Calculated elastic constant C11, elastic constant C12, mean nearest-neighbour distance and density for crystals of space group Pn-3m

Below are the elastic constant C11, elastic constant C12, mean nearest-neighbour distance and density of 8 crystals of space group Pn-3m. We calculated them with PET-MAD-S 1.6, using UPET.

```
crystal,C11 (GPa),C12 (GPa),mean nearest-neighbour distance (Å),density (g/cm³)
Au2O,106.98,106.5,2.0484,12.9
Cu2O,145.78,119.0,1.8367,6.2
Hg3Bi2,39.96,35.1,3.0329,9.9
Na2O,28.30,35.2,2.1536,1.7
Ag2O,82.40,79.7,2.0629,7.1
Hg3As2,56.52,46.2,2.8054,9.2
Au2S,73.34,67.4,2.2949,9.5
In2O,89.54,57.1,2.1587,6.6
```

The highest elastic constant C11 belongs to Cu2O, with 145.78 GPa. The lowest elastic constant C11 belongs to Na2O, with 28.30 GPa. Compare the elastic constant C11 with the elastic constant C12. In most cases the crystal whose elastic constant C11 is higher also has the higher elastic constant C12. Hg3Bi2 and Na2O break the pattern. With 39.96 GPa against 28.30 GPa, Hg3Bi2 has the higher elastic constant C11. Its elastic constant C12 of 35.1 GPa is lower than the 35.2 GPa of Na2O. Down one group the elastic constant C11 follows no single direction: Cu2O 145.78 GPa, Ag2O 82.40 GPa, Au2O 106.98 GPa.